For 6 crystals of space group P4/nmm, the volume per atom and basal-plane Drude plasma energy listed here were calculated with r2SCAN, using the unnamed code. Mean atomic masses are taken from the formula rather than from the calculations.

| crystal | volume per atom (Å³) | mean atomic mass (u) | basal-plane Drude plasma energy (eV) |
|---|---|---|---|
| TaWGe | 16.358 | 146 | 4.849 |
| TaV | 15.749 | 116 | 7.231 |
| AgMo | 16.701 | 102 | 5.641 |
| TaSiGe | 15.306 | 94 | 6.119 |
| NaZnGe | 20.110 | 54 | 5.853 |
| AlCu2 | 13.276 | 51 | 9.982 |

- A larger volume per atom is, for the most part, accompanied by a lower basal-plane Drude plasma energy.
- Against this tendency, NaZnGe has a larger volume per atom than TaWGe (20.110 Å³ against 16.358 Å³) but a higher basal-plane Drude plasma energy (5.853 eV against 4.849 eV).
- On average, the basal-plane Drude plasma energy is 5.607 eV for the 3 crystals that contain germanium, against 7.618 eV for the rest.